### Crystals of four elements: volume per atom, Young's modulus, Poisson's ratio and transverse speed of sound

The table lists volume per atom, Young's modulus, Poisson's ratio and transverse speed of sound for 14 crystals of four elements, calculated with PBE in VASP.

```
crystal,volume per atom (Å³),Young's modulus (GPa),Poisson's ratio,transverse speed of sound (km/s)
SiGe2SnO8 (P2),9.8,285,0.28,4.331
LaLuAl2O6 (I-42m),10.6,291,0.25,4.022
HfTiCN (P4/mmm),11.1,458,0.21,4.466
Sc2GaInN4 (Cmmm),11.6,287,0.23,4.435
LiPbBO4 (I-4),12.2,88,0.30,2.459
YScInN3 (Imm2),13.1,242,0.26,3.961
NaLaSn2O6 (P4/mmm),13.6,191,0.28,3.523
YZnAlPd (F-43m),18.3,40,0.43,1.472
MgZn2Se2S (P-3m1),18.9,93,0.28,2.686
Cs2KGaF6 (Fm-3m),19.2,43,0.29,1.983
Ga3InSbP3 (R3m),24.3,92,0.25,2.835
AlInSbP (Pm),28.0,73,0.27,2.556
Hg4TeSe2S (P3m1),31.3,35,0.36,1.324
Mg2Cd2Te3Se (R3m),33.6,35,0.34,1.699
```

There is a tendency for the Young's modulus to be higher in crystals whose transverse speed of sound is higher. SiGe2SnO8 and LaLuAl2O6 go against this. The transverse speed of sound is 4.331 km/s for SiGe2SnO8 and 4.022 km/s for LaLuAl2O6, while the Young's modulus is 285 GPa for SiGe2SnO8 and 291 GPa for LaLuAl2O6, so SiGe2SnO8 has the lower Young's modulus despite its higher transverse speed of sound. The 3 crystals that contain nitrogen have a mean Young's modulus of 329 GPa. The others average 115 GPa.